## Results for crystals that contain cadmium: volumes per atom

The following 15 crystals that contain cadmium were calculated with SevenNet-l3i5 in SevenNet 0.13.0. The table gives their volumes per atom. No calculation is needed for the mean atomic mass, which is fixed by the formula.

```
crystal,structure,volume per atom (Å³),mean atomic mass (u)
ZnGa4CdO8,F-43m,11.41,42
TiMnCd2O6,P4/mmm,11.39,42
MgZnCd2O4,P3m1,14.64,47
Cd2SiGeAs2P2,P1,24.04,67
HfCdO3,R3c,13.07,68
Rb2Cd8AsP5,P2/m,26.64,81
BaNa2CdSb2,Pmc2_1,32.00,90
CdCu2SiTe4,Ama2,28.66,97
Cd2Hg2SeS3,P3m1,27.62,100
ZnCd3,Cu3Au type,20.88,101
Zn4CdTe5,Cm,30.87,101
Mg2ZnCd3Te6,P31m,34.70,101
EuCd2As2,P-3m1,25.83,105
CdCu2SnTe4,Ama2,30.96,109
CdTe,NiAs type,29.12,120
```

There is a positive tendency: where the mean atomic mass is higher, the volume per atom is usually larger. EuCd2As2 is an exception to this: its mean atomic mass is higher than that of BaNa2CdSb2 (105 u against 90 u), yet its volume per atom is smaller (25.83 Å³ against 32.00 Å³). Averaged over the 4 crystals that contain oxygen, the volume per atom is 12.63 Å³. For the rest of the table the mean is 28.30 Å³. Despite a similar mean atomic mass of 67 u for Cd2SiGeAs2P2 and 68 u for HfCdO3, the two differ in volume per atom: 24.04 Å³ against 13.07 Å³.